## Calculated values of mean nearest-neighbour distance and band gap across crystals of space group Fm-3m

What follows is a table of mean nearest-neighbour distance and band gap for 9 crystals of space group Fm-3m, computed with SIESTA at the optB88-vdW level. The mean atomic mass listed here follows from the formula and is therefore independent of the calculations.

```json
[
  {"crystal": "Ca2TiMoO6", "mean atomic mass (u)": 32.00, "mean nearest-neighbour distance (Å)": 2.1118, "band gap (eV)": 0.00},
  {"crystal": "Na3As", "mean atomic mass (u)": 35.97, "mean nearest-neighbour distance (Å)": 3.0830, "band gap (eV)": 0.23},
  {"crystal": "Ba2TiPbO6", "mean atomic mass (u)": 62.57, "mean nearest-neighbour distance (Å)": 2.1988, "band gap (eV)": 0.97},
  {"crystal": "TiMoPb2O6", "mean atomic mass (u)": 65.42, "mean nearest-neighbour distance (Å)": 2.1607, "band gap (eV)": 0.00},
  {"crystal": "Ba2ZrPbO6", "mean atomic mass (u)": 66.91, "mean nearest-neighbour distance (Å)": 2.2877, "band gap (eV)": 1.69},
  {"crystal": "TiSnPb2O6", "mean atomic mass (u)": 67.70, "mean nearest-neighbour distance (Å)": 2.1630, "band gap (eV)": 2.37},
  {"crystal": "Ba2HfPbO6", "mean atomic mass (u)": 75.63, "mean nearest-neighbour distance (Å)": 2.2755, "band gap (eV)": 1.70},
  {"crystal": "SrYPb6", "mean atomic mass (u)": 177.47, "mean nearest-neighbour distance (Å)": 3.5191, "band gap (eV)": 0.00},
  {"crystal": "Ir7W", "mean atomic mass (u)": 191.17, "mean nearest-neighbour distance (Å)": 2.7517, "band gap (eV)": 0.00}
]
```

No clear trend connects the mean nearest-neighbour distance with the band gap here.